Below are 7 crystals that contain indium. The formation energy and mean nearest-neighbour distance in the table come from PBEsol calculations run in the unnamed code. The calculations do not produce the mean atomic mass. It is taken from the formula.

```
crystal              formation energy (eV/atom)  mean atomic mass (u)  mean nearest-neighbour distance (Å)
InNi4 (P-6m2)                              0.28                  69.9                                2.487
InNiCu (I4mm)                             -0.01                  79.0                                2.569
Ga3InN4 (C2/m)                            -0.03                  47.5                                2.090
In3Sb2P (P3m1)                            -0.07                 103.2                                2.682
Ba10Al10InSn (Pmm2)                       -0.35                  85.3                                3.149
Al3In2As2P3 (Cm)                          -0.38                  55.3                                2.420
Al4InN5 (R-3m)                            -0.96                  29.3                                2.067
```

- Ba10Al10InSn has the largest mean nearest-neighbour distance in the table at 3.149 Å, and Al4InN5 the smallest mean nearest-neighbour distance at 2.067 Å.
- There is a tendency for the mean atomic mass to be higher where the mean nearest-neighbour distance is larger.
- Compare Ba10Al10InSn with In3Sb2P: at 3.149 Å against 2.682 Å, the mean nearest-neighbour distance of Ba10Al10InSn is larger, while its mean atomic mass of 85.3 u is lower than the 103.2 u of In3Sb2P.